Here we have 11 crystals with the zinc-blende structure. For each one, the lattice parameter a, elastic constant C12, effective electron mass and effective hole mass were calculated with PBEsol in ABINIT.

| crystal | a (Å) | C12 (GPa) | electron mass (mₑ) | hole mass (mₑ) |
|---|---|---|---|---|
| SiGe | 5.54 | 52.3 | 0.263 | 0.1 |
| SnC | 5.03 | 96.6 | 0.078 | 0.2 |
| AlSb | 6.16 | 40.5 | 0.310 | 0.2 |
| BeTe | 5.61 | 41.8 | 0.332 | 0.3 |
| GaP | 5.44 | 60.7 | 0.315 | 0.2 |
| InP | 5.88 | 52.4 | 0.044 | 0.1 |
| BP | 4.53 | 80.4 | 0.307 | 0.3 |
| AlAs | 5.67 | 54.6 | 0.309 | 0.2 |
| ZnTe | 6.07 | 39.8 | 0.083 | 0.2 |
| CdTe | 6.49 | 36.0 | 0.054 | 0.1 |
| AlP | 5.48 | 66.1 | 0.315 | 0.3 |

SnC has the highest elastic constant C12 here, 96.6 GPa. CdTe has the lowest, 36.0 GPa. The elastic constant C12 and the lattice parameter a tend to go opposite ways. A higher elastic constant C12 usually comes with a smaller lattice parameter a. There can be exceptions. InP and BeTe break the pattern. The elastic constant C12 of InP is higher: 52.4 GPa against 41.8 GPa. But its lattice parameter a is larger: 5.88 Å against 5.61 Å.